Crystals of three elements, calculated bulk modulus and volume per atom

The table below lists the bulk modulus and volume per atom of 15 crystals of three elements, calculated with PBEsol in the unnamed plane-wave code.

```
crystal	bulk modulus (GPa)	volume per atom (Å³)
HoY3N4 (Pm-3m)	168.83	14.2
Ge3Pb2C (P3m1)	55.58	24.1
WMo7N8 (P-6m2)	383.55	9.8
Al4GaIr5 (P4/mmm)	245.74	13.4
WMoN2 (R3)	396.87	9.9
ZrSiN2 (P4/mmm)	204.64	11.1
HfWC (P3m1)	248.05	13.8
AlInAs2 (P-4m2)	63.66	25.3
MgHgS2 (P3m1)	58.41	23.9
Al3InSe4 (Pm-3m)	68.03	21.1
TiTa4Mo5 (P4/mmm)	231.95	16.1
Al2CuRu3 (P4/mmm)	226.92	13.0
Si4SnC5 (I-4m2)	201.76	11.3
CoNiPd (P3m1)	217.01	12.0
YSc2N3 (P2_1/m)	192.85	12.2
```

- As a rule, the bulk modulus tends to be lower where the volume per atom is larger.
- Compare HfWC and ZrSiN2: HfWC has a larger volume per atom, 13.8 Å³ against 11.1 Å³, and still its bulk modulus of 248.05 GPa is higher than the 204.64 GPa of ZrSiN2.
- For the 5 entries that contain nitrogen, the volume per atom averages 11.4 Å³. The remaining entries average 17.4 Å³.